**Summary of mean nearest-neighbour distance, minimum optical phonon frequency and formation energy for crystals of two elements**

The table lists the mean nearest-neighbour distance, minimum optical phonon frequency and formation energy of 9 crystals of two elements, calculated with MACE-MPA-0 in MACE 0.3.16. The mean atomic mass came from the formula, not from the calculations.

\begin{tabular}{lrrrrr}
\hline
crystal & structure & mean nearest-neighbour distance (Å) & min. optical phonon at Γ (cm⁻¹) & formation energy (eV/atom) & mean atomic mass (u) \\
\hline
Sn5Te4 & I4/mmm & 3.1554 & -49.5 & -0.090 & 122.7 \\
Ag4Pd & Ccce & 2.7295 & -55.4 & 0.209 & 107.6 \\
CoMo7 & Cmmm & 2.6845 & 97.5 & 0.098 & 91.3 \\
V7Ru & Im-3m & 2.5979 & 166.8 & -0.173 & 57.2 \\
Al5Hg & P2/m & 2.8229 & 40.6 & 0.104 & 55.9 \\
RuSi2 & fluorite & 2.4598 & 217.4 & -0.264 & 52.4 \\
Al7Pd3 & Im-3m & 2.5698 & 70.4 & -0.544 & 50.8 \\
Nb2S5 & Pmm2 & 2.3404 & -71.4 & -0.559 & 49.4 \\
SiO2 & P6\_222 & 1.6222 & -54.0 & -2.969 & 20.0 \\
\hline
\end{tabular}

At the top of the range in minimum optical phonon frequency stood RuSi2 with 217.4 cm⁻¹, and at the bottom Nb2S5 with -71.4 cm⁻¹. Across the table, the minimum optical phonon frequency gave no clear indication of the mean atomic mass. The phonon frequencies were tabulated with imaginary values given as negative numbers, so a negative entry marked the structure as not stable in this form.